### On the change in volume per atom, distance to the site's neighbours and substitution energy of arsenic-doped crystals that contain tin

The following table gives the calculated change in volume per atom, distance to the site's neighbours and substitution energy of 14 arsenic-doped crystals that contain tin. The calculations were carried out with PBEsol in VASP.

```
crystal    crystal structure                                                                 defect  change in volume (%)  mean distance to neighbours (Å)  substitution energy (eV)
Nb3Sn                  Pm-3n                                             As-doped, cell of 32 atoms                  -1.1                             2.85                      -0.7
Ge3Sn                   P3m1                                             As-doped, cell of 36 atoms                   0.3                             2.62                       0.0
SnSb               rock salt                                             As-doped, cell of 32 atoms                  -0.7                             2.95                       0.3
Cu2ZnSnS4              I-42m                                             As-doped, cell of 32 atoms                   0.8                             2.41                       1.3
PbSnS2                  Pmmm                                             As-doped, cell of 24 atoms                  -0.3                             2.89                       1.1
Si5GeSn2                Cmm2                                             As-doped, cell of 32 atoms                   0.5                             2.56                       0.3
HfSnTe2S2               Imma                                             As-doped, cell of 24 atoms                  -2.2                             2.67                       1.0
Sn4P3                   R-3m                                             As-doped, cell of 28 atoms                   0.7                             2.82                       0.0
Si5Ge2Sn5               Pmm2                                             As-doped, cell of 24 atoms                   1.0                             2.59                       0.1
Sn3Te2Se               P-3m1  As-doped, −0.75% biaxial strain in the (0001) plane, cell of 24 atoms                  -0.7                             2.91                       0.8
Si4Ge5Sn                Imm2                                             As-doped, cell of 30 atoms                   0.1                             2.45                       0.6
Fe3Sn                  Fm-3m                                             As-doped, cell of 32 atoms                  -1.6                             2.40                      -0.7
ZnSnBi2O6                 R3                                             As-doped, cell of 40 atoms                   0.7                             2.30                       0.6
Si3Ge2Sn                P3m1                                             As-doped, cell of 36 atoms                   0.4                             2.54                       0.5
```

Of the crystals listed, 3 contain sulfur. Their mean substitution energy is 1.1 eV, against 0.2 eV for the others. The substitution energy and the change in volume per atom do not appear to be related in any clear way for the crystals listed here.

The defect energies refer to neutral defects, with atoms exchanged with the pure elements.